### Computed band gap and mean nearest-neighbour distance of crystals that contain gallium

Using VASP 6.6.1 and PBEsol, the band gap and mean nearest-neighbour distance were calculated for 11 crystals that contain gallium. The results are tabulated below. The mean atomic mass requires no calculation beyond the chemical formula of each crystal.

```
crystal             mean atomic mass (u)  band gap (eV)  mean nearest-neighbour distance (Å)
VGaCu4O8 (I-4m2)                   35.92           0.00                               1.8352
Ga6Sb2As3P (P1)                    76.47           0.21                               2.4442
GaAlN2 (Pmc2_1)                    31.18           2.98                               1.9047
GaB3SbP3 (R3m)                     39.60           0.00                               2.0846
AlGa7Sb4As4 (P3m1)                 81.36           0.00                               2.5088
GaIn3S4 (Cmmm)                     67.80           0.00                               2.7346
GaAlN2 (Ima2)                      31.18           2.75                               1.9047
Al3Ga2P5 (C2)                      37.53           1.46                               2.3612
GaBN2 (P-4m2)                      27.14           3.01                               1.7030
Ga2In3AsP4 (R3m)                   68.27           0.44                               2.4389
La2Ga11In (Cm)                     82.83           0.00                               2.6057
```

A mean band gap of 2.91 eV is found for the 3 crystals that contain nitrogen, against 0.26 eV for all other entries. The band gaps and mean atomic masses broadly run against each other: where the band gap is larger, the mean atomic mass is mostly lower. The trend does not hold for Ga2In3AsP4 and VGaCu4O8. Although the band gap of Ga2In3AsP4 is larger (0.44 eV compared with 0.00 eV), its mean atomic mass of 68.27 u is higher than the 35.92 u of VGaCu4O8. Calculations of this type leave open whether all of these crystals can be made, and a number of them exist only on paper.